**Table of outward shift of the neighbours and defect formation energy: point defects in crystals that contain silicon**

For each of 9 point defects in crystals that contain silicon, the table lists the outward shift of the neighbours and defect formation energy. These are computed values, obtained with PBEsol as implemented in VASP.

| crystal | crystal structure | defect | mean outward shift of neighbours (Å) | defect formation energy (eV) |
|---|---|---|---|---|
| V2CoNiSi2 | R3m | Ni vacancy, cell of 23 atoms | -0.144 | 1.36 |
| CeCu2Si2 | I4/mmm | Cu-on-Ce antisite, cell of 25 atoms | -0.013 | 4.16 |
| ZrSiS | P4/nmm | S vacancy, cell of 23 atoms | 0.017 | 3.59 |
| CoNi3Si8 | Pm-3m | Si vacancy, cell of 23 atoms | 0.034 | 1.75 |
| SiGeO4 | Cmmm | Ge vacancy, +2% biaxial strain in the (001) plane, cell of 23 atoms | 0.085 | 10.79 |
| CoIrSi4 | R-3m | Si-on-Co antisite, cell of 24 atoms | 0.161 | 2.55 |
| WSiC2 | P3m1 | Si vacancy (site 1 of 2), cell of 31 atoms | 0.198 | 6.01 |
| SrSiN2 | P2_1/c | Si vacancy, cell of 31 atoms | 0.249 | 10.15 |
| YTaSi2O8 | I-4 | Si vacancy (site 1 of 2), cell of 23 atoms | 0.260 | 13.84 |

The highest defect formation energy in the table belongs to the Si vacancy in YTaSi2O8, at 13.84 eV. The lowest belongs to the Ni vacancy in V2CoNiSi2, at 1.36 eV. On the whole, a larger outward shift of the neighbours goes together with a higher defect formation energy in this table. One exception is the Si vacancy in CoNi3Si8. Its outward shift of the neighbours is larger than that of the Cu-on-Ce antisite in CeCu2Si2 (0.034 Å against -0.013 Å), and still its defect formation energy, at 1.75 eV, is lower than that of the Cu-on-Ce antisite in CeCu2Si2, at 4.16 eV.